Listed here are 17 crystals that contain oxygen together with their volume per atom and band gap. The calculations used PBEsol as implemented in the unnamed plane-wave code.

```json
[
  {"crystal": "ZrVO4 (Pmc2_1)", "volume per atom (Å³)": 17.4, "band gap (eV)": 0.00},
  {"crystal": "MnSnO3 (R-3)", "volume per atom (Å³)": 11.9, "band gap (eV)": 0.00},
  {"crystal": "CuGeO3 (R-3)", "volume per atom (Å³)": 9.8, "band gap (eV)": 0.00},
  {"crystal": "TaO2 (P4_2/mnm)", "volume per atom (Å³)": 11.6, "band gap (eV)": 0.00},
  {"crystal": "MnPbO2 (Cmcm)", "volume per atom (Å³)": 17.2, "band gap (eV)": 0.00},
  {"crystal": "Al2W2SO7 (Imm2)", "volume per atom (Å³)": 11.1, "band gap (eV)": 0.00},
  {"crystal": "Cd5S4O (I-4m2)", "volume per atom (Å³)": 22.6, "band gap (eV)": 0.65},
  {"crystal": "MgCdO2 (R-3m)", "volume per atom (Å³)": 11.1, "band gap (eV)": 1.40},
  {"crystal": "NaInRe2O8 (I-4)", "volume per atom (Å³)": 15.6, "band gap (eV)": 1.69},
  {"crystal": "TiSn3O8 (Immm)", "volume per atom (Å³)": 11.7, "band gap (eV)": 1.88},
  {"crystal": "Mg5CdO6 (Cm)", "volume per atom (Å³)": 11.8, "band gap (eV)": 2.08},
  {"crystal": "Ba2TiSnO6 (Amm2)", "volume per atom (Å³)": 13.4, "band gap (eV)": 2.28},
  {"crystal": "YNbO4 (C2/m)", "volume per atom (Å³)": 15.1, "band gap (eV)": 3.37},
  {"crystal": "LaLuSc2O6 (I-42m)", "volume per atom (Å³)": 12.4, "band gap (eV)": 3.41},
  {"crystal": "Ba2LaSbO6 (R-3)", "volume per atom (Å³)": 15.9, "band gap (eV)": 4.12},
  {"crystal": "Sc2Ge2O7 (C2/m)", "volume per atom (Å³)": 12.4, "band gap (eV)": 4.31},
  {"crystal": "BeO (rock salt)", "volume per atom (Å³)": 5.9, "band gap (eV)": 8.27}
]
```

No clear trend links band gap to volume per atom in this set. The largest volume per atom in the table belongs to Cd5S4O, at 22.6 Å³, and the smallest to BeO, at 5.9 Å³.